Crystals of space group P6_3mc: calculated minimum direct gaps

Using GPAW 26.7.0, we computed the minimum direct gaps of 9 crystals of space group P6_3mc at the MS2 level. The results are listed in the table. The crystal structures used in these calculations had been relaxed beforehand with PBE+D3(BJ). Unlike the other columns, the mean atomic mass does not result from the calculations and is obtained from the formula alone.

```json
[
  {"crystal": "CdCl2", "minimum direct gap (eV)": 4.06, "mean atomic mass (u)": 61},
  {"crystal": "CdBr2", "minimum direct gap (eV)": 3.37, "mean atomic mass (u)": 91},
  {"crystal": "CdI2", "minimum direct gap (eV)": 2.64, "mean atomic mass (u)": 122},
  {"crystal": "GaS", "minimum direct gap (eV)": 2.11, "mean atomic mass (u)": 51},
  {"crystal": "WSeS", "minimum direct gap (eV)": 1.76, "mean atomic mass (u)": 98},
  {"crystal": "MoSeS", "minimum direct gap (eV)": 1.58, "mean atomic mass (u)": 69},
  {"crystal": "GaSe", "minimum direct gap (eV)": 1.29, "mean atomic mass (u)": 74},
  {"crystal": "In2SeS", "minimum direct gap (eV)": 0.91, "mean atomic mass (u)": 85},
  {"crystal": "GaTe", "minimum direct gap (eV)": 0.82, "mean atomic mass (u)": 99}
]
```

Within this set, the mean atomic mass and the minimum direct gap show no clear relation to each other.